**Crystals that contain arsenic: computed band gaps**

Here are the calculated band gaps for 7 crystals that contain arsenic, obtained with LAK in VASP. The geometries come from a prior relaxation with r2SCAN. For completeness: the mean atomic mass is derived from the formula alone.

| crystal | structure | band gap (eV) | mean atomic mass (u) |
|---|---|---|---|
| Cs2RbAsBr6 | Fm-3m | 3.23 | 90.6 |
| CaSiAsP | I2_12_12_1 | 1.68 | 43.5 |
| B6AsN5 | Cm | 1.14 | 17.5 |
| In8As5P3 | P2 | 0.90 | 86.6 |
| Ga4SbAs3 | Pmm2 | 0.82 | 78.2 |
| TaNbMo2As8 | P1 | 0.00 | 88.8 |
| Ga2SbAs | R3m | 0.00 | 84.0 |

Sorting by mean atomic mass does not sort the band gap in any recognizable way.